**Calculated minimum direct gap, density and mean nearest-neighbour distance for crystals of space group Pmn2_1**

The table below lists the minimum direct gap, density and mean nearest-neighbour distance of 11 crystals of space group Pmn2_1, calculated with WC in SIESTA. Unlike the other columns, the mean atomic mass is taken from the formula rather than from the calculations.

```
crystal       minimum direct gap (eV)  density (g/cm³)  mean atomic mass (u)  mean nearest-neighbour distance (Å)
Si3Sn                             0.2            3.573                 50.74                               2.4149
AlCuTe2                           0.2            5.198                 86.43                               2.5678
ZnCu2GeSe2S2                      0.3            4.973                 60.90                               2.3084
GeSnO4                            0.4            6.362                 42.56                               1.9588
AlCuS2                            0.4            3.481                 38.66                               2.2345
LiAgF2                            1.6            4.881                 38.20                               1.9735
TaVO5                             1.8            5.737                 44.56                               1.7915
InHO2                             1.8            6.111                 36.96                               1.4412
MgZnSe2                           1.9            4.143                 61.91                               2.4927
YHO2                              5.1            4.503                 30.48                               1.4620
AlHO2                             6.1            3.568                 15.00                               1.3717
```

Where a crystal has a larger minimum direct gap than another, its mean nearest-neighbour distance is in most cases smaller. Exceptions exist, such as MgZnSe2 compared with GeSnO4. The minimum direct gap of MgZnSe2 (1.9 eV) is larger than that of GeSnO4 (0.4 eV), but its mean nearest-neighbour distance (2.4927 Å) is larger than 1.9588 Å.